Volume per atom, density and band gap of crystals that contain sulfur

We calculate the volume per atom, density and band gap of 20 crystals that contain sulfur with PW91, using VASP, and collect the results in the table below. Some of these crystals exist only on paper, and calculations of this kind do not tell whether the others can be made.

```
crystal       structure  volume per atom (Å³)  density (g/cm³)  band gap (eV)
Mg2SeS             Ima2                24.864            2.665            2.7
HfS2           P4_2/nmc                20.475            6.559            0.7
LiGaS2            I-42d                20.463            2.856            2.9
TaTeS             F-43m                25.116            7.506            0.0
Cd4Te2SeS          P2/m                25.486            6.645            0.0
Pb2SO5             C2/m                16.283            6.711            3.2
MgCdTeS            P3m1                29.793            4.130            0.6
ZnS            wurtzite                20.193            4.006            2.1
MoTeS             F-43m                22.942            6.167            0.0
CdZnS2            P-4m2                22.994            4.367            1.3
Cs2Al2SO3          R-3m                20.898            3.971            3.5
ZrSiS            P4/nmm                17.185            4.875            0.0
GaAgSeS      I2_12_12_1                23.793            5.036            0.6
Cs2Sc2SO3          R-3m                27.672            3.269            3.0
TiS2           fluorite                17.931            3.457            0.0
Li2TaNbS6            R3                19.614            4.064            0.8
ZrSiS4             Cmmm                20.257            3.382            0.0
CdHgS2            P-4m2                26.552            5.896            0.2
Na2S       antifluorite                23.517            1.837            2.5
Mg2SeS            P-4m2                24.859            2.666            2.8
```

Of all crystals listed, MgCdTeS shows the largest volume per atom, at 29.793 Å³, while Pb2SO5 shows the smallest, at 16.283 Å³. Knowing the density of a crystal here says little about its volume per atom. In units of u and Å³, the ratio of mean atomic mass to volume per atom, times 1.6605, gives the density in g/cm³. The volume per atom separates Cd4Te2SeS (25.486 Å³) clearly from Pb2SO5 (16.283 Å³), even though their values of density are nearly equal at 6.645 g/cm³ and 6.711 g/cm³.